We compute the band gaps of 8 crystals that contain selenium with LDA, using FLEUR MaX-R8.1, and collect the results in the table below. The geometries stem from an earlier relaxation at the PBE+D3(BJ) level. The mean atomic mass column reflects the composition only and is not a result of the calculations. Measured band gaps are usually larger than those that LDA gives.

```
crystal           band gap (eV)  mean atomic mass (u)
Sn2SeS3 (Pm)              0.783                 68.76
Ga4SeS3 (P3m1)            1.150                 56.76
W2SeS3 (P3m1)             0.752                 90.47
ZrPtSe4 (P2/c)            0.250                100.36
Mo2TeSe3 (P-3m1)          0.399                 92.74
Hf2TeSeS2 (P3m1)          0.000                104.61
Bi8Te5Se (P2/m)           0.000                170.63
BiSbSe2 (P3m1)            0.000                122.17
```

A larger band gap mostly goes with a lower mean atomic mass in this set. We split the table into the 4 crystals that contain sulfur and the others. Their mean band gap is 0.671 eV and 0.162 eV, respectively.